**Computed density of states near the Fermi level, density and volume per atom for a set of crystals of space group Cmcm**

The following table gives calculated values for the density of states near the Fermi level, density and volume per atom of 17 crystals of space group Cmcm. The calculations were carried out in the unnamed code with HSE06. Unlike the other columns, the mean atomic mass does not come from the calculations but from the formula of each crystal.

| crystal | DOS within 0.2 eV of the Fermi level (states/eV per atom) | density (g/cm³) | volume per atom (Å³) | mean atomic mass (u) |
|---|---|---|---|---|
| Ta3Ru | 0.4 | 16.054 | 16.65 | 161 |
| Cu2Pt | 0.2 | 13.539 | 13.17 | 107 |
| Ag2Au | 0.2 | 12.920 | 17.68 | 138 |
| HfB | 0.3 | 12.149 | 12.94 | 95 |
| InAg2 | 0.2 | 9.499 | 19.26 | 110 |
| Ag2Sn | 0.2 | 9.083 | 20.38 | 111 |
| AlAg2 | 0.2 | 8.025 | 16.74 | 81 |
| NbV2C | 0.3 | 7.368 | 11.65 | 52 |
| TiCu2 | 0.2 | 7.289 | 13.29 | 58 |
| AlCu2 | 0.2 | 6.719 | 12.69 | 51 |
| TiV2C | 0.5 | 5.956 | 11.28 | 40 |
| NbSi2 | 0.3 | 5.568 | 14.82 | 50 |
| TiB | 0.3 | 4.667 | 10.44 | 29 |
| VSi2 | 0.3 | 4.634 | 12.80 | 36 |
| TiSi2 | 0.2 | 4.112 | 14.00 | 35 |
| TiAl2 | 0.4 | 3.530 | 15.97 | 34 |
| ScSi2 | 0.3 | 3.367 | 16.62 | 34 |

- Of the crystals in the table, Ta3Ru has the highest density, 16.054 g/cm³, and ScSi2 has the lowest, 3.367 g/cm³.
- There is a general tendency for the mean atomic mass to be higher where the density is higher.
- The tendency does not hold for every pair. Compare Cu2Pt and Ag2Sn: Cu2Pt has the higher density (13.539 g/cm³ against 9.083 g/cm³), while its mean atomic mass is lower (107 u against 111 u).
- Although the atoms of Ag2Sn are heavier on average than those of Cu2Pt, Ag2Sn has the lower density. This follows from the volumes per atom, 20.38 Å³ for Ag2Sn and 13.17 Å³ for Cu2Pt. Density equals mean atomic mass divided by volume per atom, and here the larger volume outweighs the larger mass.
- If we separate the 4 crystals that contain silicon from the rest, we find an average density of 4.420 g/cm³ for this group and 8.984 g/cm³ for the remaining crystals.